Using the unnamed code with PBEsol, we computed phonon-limited resistivity at 300 K, elastic constant C13 and elastic constant C11 for 15 crystals of space group P4/mmm that contain aluminium. The values follow.

| crystal | resistivity from phonons at 300 K (μΩ cm) | C13 (GPa) | C11 (GPa) |
|---|---|---|---|
| AlCu2Mo3 | 18.8 | 170.68 | 347.7 |
| NbAl2Ir | 19.9 | 142.74 | 291.2 |
| Ti2TaAl5 | 20.8 | 70.59 | 196.8 |
| Nb3Al5 | 47.2 | 99.90 | 182.8 |
| Al3AuRu2 | 6.7 | 116.07 | 323.7 |
| Hf2AlCu | 31.7 | 105.70 | 179.1 |
| Ti2AlCu | 28.8 | 110.54 | 182.2 |
| AlNiCu2 | 6.9 | 139.41 | 212.8 |
| Ti2NbAl5 | 21.4 | 69.94 | 194.0 |
| TiAl5Rh | 16.4 | 81.40 | 224.4 |
| ZrAl6W | 53.4 | 55.30 | 211.7 |
| AlNi5As | 11.5 | 155.82 | 280.1 |
| Ti5Al4Cu | 23.7 | 99.62 | 198.3 |
| Ta3Al5 | 43.2 | 99.66 | 200.6 |
| TiAl | 19.7 | 91.22 | 207.8 |

- Where the elastic constant C11 is higher, the phonon-limited resistivity at 300 K is usually lower.
- An exception: ZrAl6W has the higher elastic constant C11 (211.7 GPa against 194.0 GPa for Ti2NbAl5) but a higher phonon-limited resistivity at 300 K (53.4 μΩ cm against 21.4 μΩ cm).
- With 347.7 GPa, AlCu2Mo3 tops the table in elastic constant C11. At the bottom is Hf2AlCu, with 179.1 GPa.
- With almost equal elastic constants C11 of 212.8 GPa and 211.7 GPa, AlNiCu2 and ZrAl6W still differ clearly in phonon-limited resistivity at 300 K: 6.9 μΩ cm against 53.4 μΩ cm.